# A comparison of band gap and minimum optical phonon frequency in crystals that contain arsenic

For this report, 10 crystals that contain arsenic were studied. Their band gap and minimum optical phonon frequency, as calculated with r2SCAN in VASP, are shown in the table.

```
crystal      structure  band gap (eV)  min. optical phonon at Γ (cm⁻¹)
In2SbAs           P3m1           0.00                               35
Ta6As5P          P-62m           0.00                              114
GaAsS4             I-4           2.14                               92
Al2SbAs         P4/mmm           0.00                              −68
MoAs            I4_1md           0.00                              122
Al2In2Sb3As       Pmm2           0.73                               43
AlGaIn2As4       P-42m           0.74                               56
AlGa2InAs4       P-4m2           0.87                               54
Cs4CdAsP           R3m           0.92                               28
Ga3InAs4          Amm2           0.38                               45
```

The minimum optical phonon frequency and the band gap do not seem to be related in any clear way for these crystals. The mean band gap is 1.03 eV for the 4 crystals that contain gallium and 0.28 eV for the others. In the table of phonon frequencies, a negative value stands for an imaginary frequency. An imaginary frequency means that the structure is not stable in this form.